Calculations with PBEsol in VASP gave the degree of spin polarisation near the Fermi level, maximum atomic spin moment and density of states near the Fermi level shown here for 11 crystals of space group I4/mmm. The mean atomic mass is not a calculated result. It follows from the chemical formula.

| crystal | degree of spin polarisation (%) | max. spin moment of an atom (μB) | DOS within 0.2 eV of the Fermi level (states/eV per atom) | mean atomic mass (u) |
|---|---|---|---|---|
| NdCo2Ge2 | 56.5 | 3.011 | 1.414 | 81.47 |
| Mn8Cr | 32.4 | 0.997 | 1.802 | 54.61 |
| Pr2MnN2Cl2 | 82.0 | 2.457 | 2.328 | 62.24 |
| Ni3Cu2 | 51.8 | 0.457 | 1.273 | 60.63 |
| Ni3Cu | 66.9 | 0.518 | 1.251 | 59.91 |
| Mn4CdP4S | 39.5 | 2.965 | 0.643 | 48.81 |
| Hf2CrCN2 | 20.7 | 2.162 | 0.336 | 74.83 |
| Nb2CrN3 | 9.5 | 2.478 | 0.499 | 46.64 |
| Co2Ag | 60.4 | 1.629 | 0.812 | 75.25 |
| Hf2Nb2CrN5 | 13.9 | 2.443 | 0.441 | 66.48 |
| Co2NiMo2 | 54.8 | 1.057 | 1.126 | 73.69 |

No clear relation between density of states near the Fermi level and maximum atomic spin moment is seen in this table. Splitting the table into the 3 crystals that contain nickel and the rest gives a mean maximum atomic spin moment of 0.677 μB for the first group and 2.268 μB for the second.